**Calculated volume per atom and formation energy of crystals of space group R3m that contain carbon**

What follows is a table of volume per atom and formation energy for 8 crystals of space group R3m that contain carbon, computed with UPET at the PET-OMat-S level. The mean atomic mass listed here follows from the formula and is therefore independent of the calculations.

| crystal | volume per atom (Å³) | formation energy (eV/atom) | mean atomic mass (u) |
|---|---|---|---|
| GeSnC3 | 12.773 | 0.9726 | 45.47 |
| Hf2Si3Sn2C3 | 16.527 | 0.2590 | 71.47 |
| GePb2C | 26.121 | 0.9826 | 124.76 |
| Zn2Si2C3 | 11.366 | 0.4224 | 31.85 |
| Ti2Si3Sn2C3 | 15.721 | 0.2902 | 45.34 |
| MgPbSeC | 23.601 | 0.5512 | 80.62 |
| Zn2Sn2C3 | 14.853 | 0.8539 | 57.74 |
| Zr2Si3Sn2C3 | 16.712 | 0.2228 | 54.02 |

The volume per atom is largest for GePb2C, with 26.121 Å³, and smallest for Zn2Si2C3, with 11.366 Å³. Looking at the mean atomic mass and the volume per atom side by side, the two tend to increase together: a higher mean atomic mass mostly comes with a larger volume per atom. One departure from this trend is GeSnC3: its mean atomic mass of 45.47 u is higher than that of Ti2Si3Sn2C3 (45.34 u), yet its volume per atom, 12.773 Å³, is smaller than the 15.721 Å³ of Ti2Si3Sn2C3. The volume per atom follows no single direction through the series Ti2Si3Sn2C3 15.721 Å³, Zr2Si3Sn2C3 16.712 Å³, Hf2Si3Sn2C3 16.527 Å³, in which only one element changes, going down its group. For the 5 crystals that contain tin, the mean volume per atom comes to 15.317 Å³, against 20.363 Å³ for the other entries.